Listed here are 12 point defects in crystals that contain titanium with their maximum shift of a host atom, defect formation energy, outward shift of the neighbours and density of states near the Fermi level. These are calculated values, obtained with r2SCAN in the unnamed code, not measurements.

```
crystal   crystal structure                                                       defect  max. shift of a host atom (Å)  defect formation energy (eV)  mean outward shift of neighbours (Å)  DOS within 0.4 eV of the Fermi level (states/eV per atom)
TiTaSi4                Amm2                                 Ti vacancy, cell of 29 atoms                           0.17                           2.0                                  -0.1                                                      0.299
TiCuW                  P3m1                           Ti-on-W antisite, cell of 27 atoms                           0.08                          -0.4                                   0.0                                                      1.038
TiNb2Mo4               Fmm2                          Nb-on-Ti antisite, cell of 28 atoms                           0.03                          -0.1                                   0.0                                                      0.764
TiMo8                I4/mmm  Ti-on-Mo antisite (next to 6 Mo and 2 Ti), cell of 27 atoms                           0.03                          -0.3                                   0.0                                                      0.582
HfTi7N4                Amm2                   Ti vacancy (site 3 of 4), cell of 23 atoms                           0.11                           4.0                                   0.0                                                      0.549
Ti2InN             P6_3/mmc                                  N vacancy, cell of 31 atoms                           0.05                           4.8                                   0.0                                                      0.579
Zr3Ti4N7               C2/m            Zr-on-Ti antisite (site 1 of 2), cell of 42 atoms                           0.06                           0.0                                   0.1                                                      0.395
Zr2Ti3N5               R-3m            Zr-on-Ti antisite (site 1 of 2), cell of 40 atoms                           0.07                           0.2                                   0.1                                                      0.366
TiNbCN                  R3m                                  N vacancy, cell of 27 atoms                           0.10                           2.2                                   0.1                                                      0.361
TiReSi                P-62m            Re-on-Si antisite (6-fold site), cell of 27 atoms                           0.10                           3.9                                   0.1                                                      0.341
TiNbC2               P4/mmm          C vacancy (next to 4 Nb and 2 Ti), cell of 31 atoms                           0.11                           0.7                                   0.1                                                      0.279
HfTi2CN2               Imm2                   Ti vacancy (site 2 of 2), cell of 29 atoms                           0.15                           4.3                                   0.1                                                      0.268
```

Of the crystals listed, 3 contain carbon. Their mean maximum shift of a host atom is 0.12 Å, while that of the others is 0.08 Å. As a rule, crystals with a higher density of states near the Fermi level have a smaller maximum shift of a host atom, though the tendency is not strict. One exception is the Ti-on-W antisite in TiCuW. Its density of states near the Fermi level is higher than that of the N vacancy in Ti2InN (1.038 states/eV per atom against 0.579 states/eV per atom), yet its maximum shift of a host atom is larger (0.08 Å against 0.05 Å).

The defects are neutral, and their energies are for atoms exchanged with the pure elements.